For 13 point defects in crystals that contain potassium, the maximum atomic spin moment and gap between filled and empty levels were calculated with HSE06 using VASP 6.6.1, and the results are collected in the table below. Prior to these calculations, the crystal structures were relaxed with PBEsol.

```
crystal   crystal structure                                                                defect  max. spin moment of an atom (μB)  gap between filled and empty levels (eV)
KLaTi2O6             P4/mmm                                                               16.7% N                              0.61                                      0.00
RbKH2                P4/mmm                                                                 25% O                              0.69                                      0.02
KFeSe2                 C2/c                                            Cd-doped, cell of 32 atoms                              3.55                                      0.17
K3Au3Sb2               R-3m                                          Sb vacancy, cell of 31 atoms                              0.02                                      0.17
KInTe2               I4/mcm                                            Pb-doped, cell of 32 atoms                              0.11                                      0.20
KCrAs2S7                 C2                                            Br-doped, cell of 33 atoms                              2.92                                      0.28
K4ZnAsP                 R3m                                            Li-doped, cell of 28 atoms                              0.22                                      0.48
K5CuSb2                R-3m  Sn-doped, +1.2% biaxial strain in the (0001) plane, cell of 32 atoms                              0.24                                      0.52
K3Li3AsP                R3m                                            Sn-doped, cell of 32 atoms                              0.41                                      0.60
K4ZnP2                 R-3m                                            Si-doped, cell of 28 atoms                              0.19                                      0.77
RbKSe3                   P1                                            As-doped, cell of 30 atoms                              0.26                                      0.82
KLiTe                P4/nmm                     12.5% Co, +1.5% biaxial strain in the (001) plane                              1.91                                      1.17
K2V2MnO7            P-42_1m                                           K vacancy, cell of 23 atoms                              4.41                                      1.67
```

There is no evident relation in this table between the maximum atomic spin moment of a crystal and its gap between filled and empty levels. The gap between filled and empty levels ranges from 0.00 eV for KLaTi2O6 with 16.7% N to 1.67 eV for the K vacancy in K2V2MnO7.